What we had here were 13 films that contain cobalt, and for each of them we calculated the mean nearest-neighbour distance, surface energy and density of states near the Fermi level with PBEsol, using the unnamed code.

| crystal | crystal structure | film | mean nearest-neighbour distance (Å) | surface energy (J/m²) | DOS within 0.2 eV of the Fermi level (states/eV per atom) |
|---|---|---|---|---|---|
| Al2CoRu(110) | P4/mmm | 8.2 Å | 2.46 | 2.5 | 0.951 |
| TiCoMo(010) | Ima2 | 8.8 Å | 2.43 | 2.9 | 1.214 |
| CoCu(001) | P2/m | 18.2 Å | 2.41 | 2.0 | 0.888 |
| AlCo(110) | CsCl type | 8.0 Å | 2.41 | 2.5 | 0.716 |
| CoCu3(11-20) | R-3m | 5.0 Å | 2.39 | 2.1 | 0.721 |
| CoRu(110) | P4/mmm | 3.6 Å | 2.39 | 3.1 | 1.866 |
| FeCo3(11-20) | P-6m2 | 6.1 Å | 2.37 | 2.8 | 0.972 |
| Co2NiPd(11-20) | R-3m | 3.8 Å | 2.34 | 2.4 | 1.453 |
| V2CoRuGe2(100) | Pmn2_1 | 7.6 Å | 2.30 | 2.0 | 0.905 |
| CoRuSi4(110) | C2/m | 3.6 Å | 2.30 | 2.0 | 0.669 |
| CoNiSi2(001) | P2_1 | 13.3 Å | 2.30 | 1.5 | 0.479 |
| Co2PdSi6(10-10) | P-3m1 | 6.5 Å | 2.28 | 1.9 | 0.479 |
| Co2W2SeC(100) | Pmn2_1 | 5.7 Å | 2.04 | 1.7 | 0.947 |

When we lined up density of states near the Fermi level against surface energy, the crystals with a higher density of states near the Fermi level mostly had a higher surface energy too, though not in every case. Take Co2W2SeC(100) and AlCo(110). Co2W2SeC(100) had a higher density of states near the Fermi level (0.947 states/eV per atom vs. 0.716 states/eV per atom) but a lower surface energy (1.7 J/m² vs. 2.5 J/m²), which went against the trend. Another case like that was Co2NiPd(11-20) versus FeCo3(11-20). The density of states near the Fermi level of Co2NiPd(11-20) came out at 1.453 states/eV per atom and that of FeCo3(11-20) at 0.972 states/eV per atom, so Co2NiPd(11-20) was ahead there, but the surface energy of Co2NiPd(11-20) was lower at 2.4 J/m², compared with 2.8 J/m² for FeCo3(11-20). Averaged over the 3 crystals that contain silicon, the density of states near the Fermi level came to 0.542 states/eV per atom, and over the rest to 1.063 states/eV per atom.